Table of Drude plasma energy and minimum optical phonon frequency for crystals that contain silver

Listed below are the Drude plasma energy and minimum optical phonon frequency of 10 crystals that contain silver, each computed at the PBEsol level with the unnamed plane-wave code.

| crystal | structure | Drude plasma energy (eV) | min. optical phonon at Γ (cm⁻¹) |
|---|---|---|---|
| TaAgW2 | Cmm2 | 5.482 | 18.6 |
| AlAg | P-3m1 | 6.679 | 57.4 |
| Al3Co2Ag | P4/mmm | 4.435 | 76.5 |
| NiCu2Ag | I4/mmm | 5.858 | 148.6 |
| Ag2F | CdI2 type | 4.706 | 80.8 |
| Cu2Ag | cubic Laves | 6.838 | 80.3 |
| TaAl3Ag2 | P4mm | 5.050 | 39.8 |
| TaNbAg2 | P4/mmm | 7.003 | 93.9 |
| TiGa2Ag | P4/mmm | 4.550 | 110.6 |
| Cu2AgPt | P4mm | 6.822 | 100.8 |

The minimum optical phonon frequency and the Drude plasma energy did not show any consistent trend with respect to each other in this set. A similar minimum optical phonon frequency did not imply a similar Drude plasma energy: Ag2F (80.8 cm⁻¹) and Cu2Ag (80.3 cm⁻¹) had values of Drude plasma energy of 4.706 eV and 6.838 eV, respectively.